## Results for crystals of space group P-3m1 that contain sulfur: lattice parameter a and density

Each of the 9 crystals of space group P-3m1 that contain sulfur in the table was calculated with LDA in CP2K 2026.2, and the table gives the resulting lattice parameter a and density.

```
crystal     a (Å)  density (g/cm³)
Pb3SeS2     4.155            8.356
In2SeS      3.902            5.286
In2S3       3.764            4.981
GeSn3Se6S2  3.710            5.809
Ga2SeS      3.634            4.683
Zn3Se2S     3.630            6.263
Al2SeS      3.605            3.063
Zr4SeC2S    3.388            6.846
Mo2Se3S     3.228            6.723
```

Among these crystals, Pb3SeS2 has the largest lattice parameter a, 4.155 Å, and Mo2Se3S has the smallest, 3.228 Å. Knowing the density of a crystal in this set says little about its lattice parameter a. The lattice parameter a rises steadily along Al2SeS 3.605 Å, Ga2SeS 3.634 Å, In2SeS 3.902 Å, a series in which one element moves down its group of the periodic table.